### Table of band gap and ionisation energy for films with (001) faces that contain oxygen

Here are 7 films with (001) faces that contain oxygen. For each one we give the band gap and ionisation energy, calculated with PBE0@PBE in GPAW. The crystal structures were relaxed beforehand with a different method, PBEsol.

| crystal | crystal structure | film | band gap (eV) | ionisation energy (eV) |
|---|---|---|---|---|
| SrMgO2(001) | Pnma | 16.3 Å | 5.15 | 7.2 |
| SiO2(001) | – | 9 Å, O at the surface | 6.33 | 9.9 |
| SiGeO4(001) | P2_1 | 14.1 Å | 5.62 | 9.9 |
| WPbO4(001) | I4_1/a | 8.9 Å | 4.98 | 8.1 |
| ZrGeSO3(001) | – | 10 Å, S at the surface | 3.04 | 7.0 |
| MgZnO2(001) | I4_1/amd | 6.4 Å | 3.76 | 6.2 |
| MgTa2O6(001) | P4_2/mnm | 4.6 Å | 4.38 | 9.0 |

The band gap spans a range from 3.04 eV for ZrGeSO3(001) to 6.33 eV for SiO2(001). In most cases a larger band gap goes with a higher ionisation energy. The tendency does not always hold. For SrMgO2(001) the band gap is 5.15 eV, for MgTa2O6(001) it is 4.38 eV. The ionisation energy of SrMgO2(001) is 7.2 eV, which is lower than the 9.0 eV of MgTa2O6(001).